Calculations with PBEsol in CP2K 2026.2 were carried out for 6 crystals of space group Pmm2 that contain phosphorus, and the resulting band gaps are tabulated below. Before the values were computed, the structures were relaxed with PBE. The column of mean atomic masses was derived from the formulas, not from the calculations.

```
crystal,band gap (eV),mean atomic mass (u)
TaNb3P4,0.0,72.95
Al5GaAsP5,1.3,36.20
Ta2AsP,0.0,116.95
Al5GaP6,1.5,32.54
Co3Ni3P4,0.0,47.68
AlInAsP,0.8,61.92
```

Crystals with a larger band gap are generally found to have a lower mean atomic mass, although the trend is not followed in every case. Exceptions do occur. For AlInAsP, a band gap of 0.8 eV is found together with a mean atomic mass of 61.92 u, and for Co3Ni3P4, a band gap of 0.0 eV together with a mean atomic mass of 47.68 u. Thus AlInAsP has the larger band gap, but its mean atomic mass is higher. Averaged over the 3 crystals that contain aluminium, the band gap comes to 1.2 eV, against 0.0 eV for the crystals that do not.